### Calculated density of states near the Fermi level and work function for a set of films that contain oxygen

For 6 films that contain oxygen, the density of states near the Fermi level and work function listed in the table are results of calculations carried out with GPAW at the PBE+U level. The geometries entering these calculations stem from an earlier relaxation with PBEsol.

| crystal | crystal structure | film | DOS within 0.2 eV of the Fermi level (states/eV per atom) | work function (eV) |
|---|---|---|---|---|
| FeCoSnO3(001) | – | 13 Å, Sn at the surface | 0.2 | 3.690 |
| LiGaCo2O4(010) | C2/m | 5.7 Å | 0.5 | 4.492 |
| CoPtO2(11-20) | R-3m | 4.2 Å | 0.5 | 4.517 |
| LiNiSO(11-20) | R3m | 9.1 Å | 0.3 | 4.713 |
| CuO(101) | – | 8 Å, O at the surface | 0.6 | 5.397 |
| ZnCuO2(11-20) | P3m1 | 4.8 Å | 0.6 | 5.541 |

Taken together, the entries show the work function growing with the density of states near the Fermi level in most cases, so that a higher density of states near the Fermi level mostly goes with a larger work function. One departure from the trend concerns LiGaCo2O4(010) and LiNiSO(11-20). Although the density of states near the Fermi level of LiGaCo2O4(010) is higher, at 0.5 states/eV per atom compared with 0.3 states/eV per atom, its work function is smaller, 4.492 eV against 4.713 eV.